Computed values of formation energy, volume per atom and density of states at the Fermi level for crystals that contain indium

The following values of formation energy, volume per atom and density of states at the Fermi level were obtained from r2SCAN calculations in the unnamed code for 8 crystals that contain indium.

\begin{tabular}{lrrrr}
\hline
crystal & structure & formation energy (eV/atom) & volume per atom (Å³) & DOS at the Fermi level (states/eV per atom) \\
\hline
In2BSb2As & Imm2 & 0.10 & 26.6 & 0.065 \\
InFeAgPd & F-43m & -0.03 & 16.4 & 0.487 \\
InBi & zinc blende & -0.08 & 38.6 & 0.024 \\
InCuAgPd & F-43m & -0.18 & 16.0 & 0.313 \\
Hf4In2BO & P-3m1 & -0.90 & 17.9 & 0.464 \\
Ti4In2BO & P-3m1 & -0.96 & 15.4 & 0.546 \\
Zr4In2BO & P-3m1 & -1.01 & 18.7 & 0.536 \\
Ti4In2NO & P-3m1 & -1.33 & 14.3 & 0.620 \\
\hline
\end{tabular}

Crystals with a higher density of states at the Fermi level tend to have a lower formation energy. An exception is found in InFeAgPd and InCuAgPd: although the density of states at the Fermi level of InFeAgPd is higher (0.487 states/eV per atom against 0.313 states/eV per atom), its formation energy is higher than that of InCuAgPd (-0.03 eV/atom against -0.18 eV/atom).